## Table of outward shift of the neighbours, maximum shift of a host atom and defect formation energy for magnesium vacancies in crystals that contain oxygen

Calculations with PET-OMat-S in UPET 0.3.1 give the outward shift of the neighbours, maximum shift of a host atom and defect formation energy listed below for 10 magnesium vacancies in crystals that contain oxygen.

| crystal | crystal structure | defect | mean outward shift of neighbours (Å) | max. shift of a host atom (Å) | defect formation energy (eV) |
|---|---|---|---|---|---|
| Mg3CdO4 | Pm-3m | Mg vacancy, cell of 31 atoms | 0.18 | 0.19 | 5.624 |
| Mg2ZnCdO4 | P3m1 | Mg vacancy (site 2 of 2), cell of 31 atoms | 0.18 | 0.28 | 8.125 |
| MgSb2O6 | P4_2/mnm | Mg vacancy, cell of 35 atoms | 0.04 | 0.05 | 9.673 |
| MgZnGe2O6 | Pmc2_1 | Mg vacancy, cell of 39 atoms | 0.10 | 0.14 | 8.100 |
| MgZnGeO4 | I2_12_12_1 | Mg vacancy, cell of 27 atoms | 0.12 | 0.22 | 8.804 |
| Mg2ZnO3 | Pmmm | Mg vacancy (site 1 of 3), cell of 47 atoms | 0.14 | 0.15 | 7.174 |
| Mg4ZnO5 | R-3m | Mg vacancy (site 1 of 2), cell of 39 atoms | 0.13 | 0.15 | 7.259 |
| MgCu2O4 | I4_1/a | Mg vacancy, cell of 27 atoms | 0.15 | 0.22 | 8.218 |
| MgZn2O3 | P3m1 | Mg vacancy, +0.75% biaxial strain in the (0001) plane, cell of 23 atoms | 0.23 | 0.23 | 7.853 |
| MgZnO2 | C2/m | Mg vacancy, cell of 47 atoms | 0.16 | 0.18 | 6.768 |

- The maximum shift of a host atom ranges from 0.05 Å for the Mg vacancy in MgSb2O6 to 0.28 Å for the Mg vacancy in Mg2ZnCdO4.
- As a general tendency, the maximum shift of a host atom is larger where the outward shift of the neighbours is larger.
- One exception concerns the Mg vacancy in MgZnO2 and the Mg vacancy in MgZnGeO4. The outward shift of the neighbours is larger for the Mg vacancy in MgZnO2 (0.16 Å) than for the Mg vacancy in MgZnGeO4 (0.12 Å), while the maximum shift of a host atom of the Mg vacancy in MgZnO2, at 0.18 Å, is smaller than that of the Mg vacancy in MgZnGeO4, at 0.22 Å.

The energies listed are those of neutral defects, with the pure elements as the reservoir for exchanged atoms.